The table below lists the surface energy and density of states near the Fermi level of 12 films that contain cobalt, all calculated with r2SCAN in the unnamed plane-wave code.

```
crystal            crystal structure    film  surface energy (J/m²)  DOS within 0.2 eV of the Fermi level (states/eV per atom)
Al2Co(001)                    I4/mmm   8.3 Å                   1.83                                                      1.022
Al2CoIr(110)                 Heusler   4.1 Å                   2.41                                                      0.926
CoNiGe2(010)                  Pmn2_1  16.0 Å                   2.39                                                      0.575
CoIrSi4(101)                  P4/mmm  12.8 Å                   1.24                                                      0.290
CoSi2(111)                  fluorite   9.3 Å                   1.74                                                      0.651
Co2PdSi6(10-10)                P-3m1  13.1 Å                   1.76                                                      0.323
CoNiSi2(010)                  Pmc2_1   5.7 Å                   3.27                                                      0.670
Li2Mg4CoAu(11-20)               R-3m  11.3 Å                   0.99                                                      0.537
GaCoCuAs(010)                 Pmn2_1  11.5 Å                   1.73                                                      0.538
CoPdO2(10-10)                   R-3m   4.1 Å                   2.16                                                      0.838
Al2In2CoAu(11-20)               R-3m   6.3 Å                   1.11                                                      0.545
AlCoAg(100)                     I4mm   8.7 Å                   1.83                                                      0.716
```

In most cases, the crystal with the higher density of states near the Fermi level also has the higher surface energy. A counterexample is found in Al2Co(001) and CoNiSi2(010): 1.022 states/eV per atom against 0.670 states/eV per atom in density of states near the Fermi level, so Al2Co(001) has the higher density of states near the Fermi level, but 1.83 J/m² against 3.27 J/m² in surface energy, so its surface energy is lower. Of the crystals in the table, Al2Co(001) has the highest density of states near the Fermi level, 1.022 states/eV per atom, and CoIrSi4(101) has the lowest, 0.290 states/eV per atom.